Below are lattice parameter a and density of 11 crystals of space group Im-3m. None of the values is measured. They were computed in the unnamed plane-wave code with PBE. The mean atomic mass column needs no calculation. The formula alone fixes it.

\begin{tabular}{lrrr}
\hline
crystal & mean atomic mass (u) & a (Å) & density (g/cm³) \\
\hline
Au7W & 195.3 & 6.5634 & 18.355 \\
Ta4Co7Ge6 & 92.5 & 7.7290 & 11.308 \\
Hf4Co7Ge6 & 91.9 & 7.8468 & 10.739 \\
InMo7 & 98.3 & 6.3921 & 10.001 \\
AlRu4Ge3 & 81.1 & 6.0414 & 9.777 \\
Al3Ru4Ge & 69.7 & 6.0075 & 8.545 \\
Zr4Co7Ge6 & 71.4 & 7.8813 & 8.230 \\
Ti4Co7Ge6 & 61.2 & 7.6578 & 7.690 \\
InSb7 & 120.9 & 7.5868 & 7.355 \\
LaY3Al4O12 & 35.3 & 7.4767 & 5.606 \\
Sc4AlCu3 & 49.7 & 6.6010 & 4.589 \\
\hline
\end{tabular}

The trend is positive. A higher density usually comes with a higher mean atomic mass. Not every pair fits. For AlRu4Ge3, the density is 9.777 g/cm³, higher than the 7.355 g/cm³ of InSb7. Its mean atomic mass of 81.1 u is lower than the 120.9 u of InSb7. InSb7 falls below AlRu4Ge3 in density. It does so with the heavier atoms. The explanation is volume per atom: 27.3 Å³ for InSb7, 13.8 Å³ for AlRu4Ge3. Density is mean atomic mass divided by that volume. Of the crystals listed, 4 contain aluminium. On average, their density is 7.129 g/cm³. For the others it is 10.525 g/cm³.